Here you will find 6 point defects in crystals that contain nitrogen together with their distance to the site's neighbours, change in volume per atom, gap between filled and empty levels and maximum atomic spin moment. Every value comes from a PBEsol calculation run in VASP.

| crystal | crystal structure | defect | mean distance to neighbours (Å) | change in volume (%) | gap between filled and empty levels (eV) | max. spin moment of an atom (μB) |
|---|---|---|---|---|---|---|
| Zn6WTeN8 | Pm | 6.25% C | 2.02 | 0.466 | 0.000 | 0.224 |
| AlGa2In3N6 | Cm | 5.56% C | 2.07 | 0.528 | 0.000 | 0.240 |
| Y6ScAlN8 | C2/m | 6.25% C | 2.39 | 1.244 | 0.000 | 0.259 |
| BN | Cmc2_1 | Si-doped, +1% biaxial strain in the (11-20) plane, cell of 32 atoms | 1.84 | 2.818 | 0.118 | 0.193 |
| Si2N2O | Cmc2_1 | 25% P | 2.20 | 3.061 | 0.712 | 0.343 |
| Li3BN2 | P4_2/mnm | Si-doped, cell of 24 atoms | 1.64 | 5.428 | 0.020 | 0.138 |

Looking at change in volume per atom and gap between filled and empty levels side by side, most crystals with a larger change in volume per atom also show a larger gap between filled and empty levels. One exception is Si-doped Li3BN2. Its change in volume per atom is larger than that of Si-doped BN (5.428 % against 2.818 %), yet its gap between filled and empty levels is smaller (0.020 eV against 0.118 eV).